Sulfur-doped crystals: density of states near the Fermi level, distance to the site's neighbours and substitution energy

The unnamed code was used with r2SCAN for all entries. The table holds density of states near the Fermi level, distance to the site's neighbours and substitution energy. It covers 16 sulfur-doped crystals.

```
crystal,crystal structure,defect,DOS within 0.4 eV of the Fermi level (states/eV per atom),mean distance to neighbours (Å),substitution energy (eV)
Rb3As,P6_3/mmc,"S-doped, cell of 24 atoms",0.138,3.782,-1.3
ZrTe,WC type,"S-doped, cell of 36 atoms",0.227,2.786,-0.9
Ca2InN,Cmcm,"S-doped, cell of 32 atoms",0.220,2.695,-2.4
Sr2Ti2Sb2OF2,I4/mmm,"S-doped, cell of 36 atoms",0.324,2.642,-1.6
Hf3Nb2C5,R-3m,"S-doped, cell of 30 atoms",0.256,2.512,-0.3
PdTe2,CdI2 type,"S-doped, cell of 54 atoms",0.468,2.499,0.3
TaWMoP3,P3m1,"S-doped, cell of 24 atoms",0.417,2.497,0.5
ZrTa5C6,P-3m1,"S-doped, cell of 48 atoms",0.272,2.463,1.3
SrCu4As2,R-3m,"S-doped, cell of 28 atoms",0.211,2.419,-0.3
HfNb3C2N2,P-6m2,"S-doped, cell of 32 atoms",0.362,2.418,2.5
Nb2CN,Imm2,"S-doped, cell of 32 atoms",0.459,2.386,0.9
TaNbN2,P-6m2,"S-doped, cell of 48 atoms",0.160,2.349,3.5
Ti4C3N,R-3m,"S-doped, cell of 32 atoms",0.219,2.332,2.2
Ti4TaAl2C3,R3m,"S-doped, cell of 40 atoms",0.349,2.271,-0.1
Sr2Cu3O5,Cmmm,"S-doped, cell of 40 atoms",0.255,2.095,2.3
InBSbN,R3m,"S-doped, cell of 28 atoms",0.113,1.942,0.1
```

The distance to the site's neighbours tends to go against the substitution energy. Crystals whose substitution energy is higher mostly have a distance to the site's neighbours that is smaller. S-doped HfNb3C2N2 and S-doped InBSbN break this trend. S-doped HfNb3C2N2 has the higher substitution energy of the two, 2.5 eV against 0.1 eV. Yet its distance to the site's neighbours is larger: 2.418 Å against 1.942 Å. Among these crystals, S-doped Rb3As has the largest distance to the site's neighbours. S-doped InBSbN has the smallest one.